### Crystals that contain gallium: computed density and mean nearest-neighbour distance

Below are the density and mean nearest-neighbour distance of 15 crystals that contain gallium. These were computed, not measured. We used PET-MAD-S 1.6 as run in UPET 0.3.1. No calculation was needed for the mean atomic mass. The formula fixed it.

```
crystal        structure  density (g/cm³)  mean nearest-neighbour distance (Å)  mean atomic mass (u)
Cr2GaC          P6_3/mmc             7.10                               2.1265                    46
BaGaAg2             R-3m             6.67                               2.8604                   106
GaInTe2H2           Pmm2             6.25                               2.2412                    74
YSc2Ga3N6           P3m1             6.02                               2.1935                    39
AlGa5N6             P31m             5.67                               1.9214                    38
Al2GaInN4             Pm             5.16                               1.9252                    37
YSc4GaN6            P4mm             4.98                               2.1584                    35
Na2Ga2Te3Se         Fmm2             4.87                               2.7509                    81
Al3Ga4InAs8         P3m1             4.73                               2.4658                    67
Al2GaIn3As4P2         P1             4.67                               2.4565                    69
Ga3P2N             I-4m2             4.66                               2.1904                    48
Al2GaSb3            Imm2             4.61                               2.6700                    81
GaAl3N4               Cc             4.03                               1.8936                    26
Sr2Al5Ga3             P2             4.00                               2.7571                    52
AlGa3P4               Cm             3.67                               2.3609                    45
```

BaGaAg2 had the largest mean nearest-neighbour distance in the table, 2.8604 Å. GaAl3N4 had the smallest, 1.8936 Å. A higher mean atomic mass generally went with a larger mean nearest-neighbour distance. This was a tendency, not a strict rule. Compare GaInTe2H2 with Sr2Al5Ga3. The mean atomic mass of GaInTe2H2 was 74 u, that of Sr2Al5Ga3 was 52 u. The mean nearest-neighbour distance came to 2.2412 Å and 2.7571 Å. So the mean nearest-neighbour distance of GaInTe2H2 was smaller, against the tendency.